Gap between filled and empty levels and outward shift of the neighbours for point defects in crystals that contain sulfur

This table holds calculated gap between filled and empty levels and outward shift of the neighbours for 13 point defects in crystals that contain sulfur. The calculations used PBE+D3(BJ) as implemented in VASP.

| crystal | crystal structure | defect | gap between filled and empty levels (eV) | mean outward shift of neighbours (Å) |
|---|---|---|---|---|
| SnSeS | P3m1 | Se-on-S antisite (site 4 of 4), cell of 36 atoms | 0.409 | 0.04 |
| BiSBr | Pnma | Br-on-S antisite, cell of 24 atoms | 0.000 | 0.21 |
| ZrHfSeS3 | Pm | Se-on-S antisite (site 3 of 3), cell of 24 atoms | 0.529 | 0.03 |
| Sn2Se3S | P3m1 | Se vacancy (site 3 of 3), cell of 23 atoms | 0.137 | 0.02 |
| ZrHf2SeS5 | P3m1 | Zr vacancy, cell of 35 atoms | 0.591 | 0.01 |
| ZrHfS4 | P-3m1 | Hf vacancy, +1.5% biaxial strain in the (0001) plane, cell of 23 atoms | 0.849 | -0.27 |
| Sb2Te2S | P1 | Te-on-Sb antisite (site 3 of 6), cell of 30 atoms | 0.000 | 0.04 |
| Ga4Se3S | P3m1 | S-on-Se antisite (site 2 of 3), cell of 32 atoms | 0.932 | -0.04 |
| Bi2Sb2Te3S3 | R3m | Te-on-Sb antisite (site 1 of 2), cell of 30 atoms | 0.000 | 0.03 |
| WMo3Se4S4 | P3m1 | S vacancy (site 1 of 4), cell of 35 atoms | 0.494 | -0.04 |
| W3MoSe3S5 | P3m1 | S vacancy (site 3 of 5), cell of 35 atoms | 0.061 | 0.00 |
| ZrSnSeS3 | P3m1 | S vacancy (site 3 of 3), cell of 23 atoms | 0.451 | 0.01 |
| HfSnSe3S | P3m1 | Sn-on-Se antisite (site 2 of 3), cell of 24 atoms | 0.000 | 0.04 |

Where the outward shift of the neighbours is larger, the gap between filled and empty levels is usually smaller. Compare the Se-on-S antisite in ZrHfSeS3 and the S vacancy in W3MoSe3S5: outward shift of the neighbours 0.03 Å against 0.00 Å, gap between filled and empty levels 0.529 eV against 0.061 eV. Despite the larger outward shift of the neighbours, the Se-on-S antisite in ZrHfSeS3 has the larger gap between filled and empty levels. The Se-on-S antisite in SnSeS compared with the Te-on-Sb antisite in Bi2Sb2Te3S3 is an exception too. Although the outward shift of the neighbours of the Se-on-S antisite in SnSeS is larger (0.04 Å against 0.03 Å), its gap between filled and empty levels is larger: 0.409 eV against 0.000 eV. The 4 crystals that contain zirconium have a mean gap between filled and empty levels of 0.605 eV, the others one of 0.226 eV.